# Formation energy and minimum direct gap of crystals that contain scandium

For 7 crystals that contain scandium, formation energy and minimum direct gap were calculated with LDA, using GPAW. The mean atomic mass is not a calculated result. It follows from the formula.

| crystal | structure | formation energy (eV/atom) | minimum direct gap (eV) | mean atomic mass (u) |
|---|---|---|---|---|
| LiScO2 | P4_12_12 | -3.13 | 4.330 | 21 |
| ScGaN2 | R-3m | -1.31 | 2.877 | 36 |
| Sc2GaInO6 | P-3m1 | -2.82 | 2.327 | 37 |
| ScTaSn2O6 | P4/mmm | -2.56 | 1.519 | 56 |
| ScGaAsP | R3m | -0.56 | 1.252 | 55 |
| ScInN2 | P4/mmm | -1.09 | 1.014 | 47 |
| ScInSe2 | I4/mcm | -0.97 | 0.401 | 79 |

Where the minimum direct gap is larger, the mean atomic mass is usually lower. An exception: ScTaSn2O6 has a larger minimum direct gap than ScInN2 (1.519 eV against 1.014 eV), while its mean atomic mass is higher (56 u against 47 u).

Minimum direct gap ranges from 0.401 eV for ScInSe2 to 4.330 eV for LiScO2. The 3 crystals that contain oxygen have a mean minimum direct gap of 2.725 eV, the others one of 1.386 eV.